Density and mean nearest-neighbour distance of crystals of the CsCl type that contain indium

Using UPET with PET-MAD-S 1.6, density and mean nearest-neighbour distance were calculated for 9 crystals of the CsCl type that contain indium. The table gives the results. The mean atomic mass is not a calculated result. It follows directly from the formula.

| crystal | density (g/cm³) | mean atomic mass (u) | mean nearest-neighbour distance (Å) |
|---|---|---|---|
| InCu | 8.768 | 89 | 2.799 |
| InW | 13.801 | 149 | 2.858 |
| TaIn | 12.699 | 148 | 2.929 |
| ZnIn | 7.404 | 90 | 2.972 |
| InS | 5.933 | 73 | 2.989 |
| InSe | 6.894 | 97 | 3.118 |
| CaIn | 4.568 | 77 | 3.319 |
| InTe | 7.072 | 121 | 3.331 |
| InI | 5.319 | 121 | 3.660 |

In general, the density falls as the mean nearest-neighbour distance rises, with a few departures. Not every pair fits. InTe has 3.331 Å for the mean nearest-neighbour distance and InS has 2.989 Å, but the density of InTe (7.072 g/cm³) is higher than that of InS (5.933 g/cm³). Series with one element replaced by the next heavier one in its group: InS 5.933 g/cm³, InSe 6.894 g/cm³, InTe 7.072 g/cm³. The density increases at each step.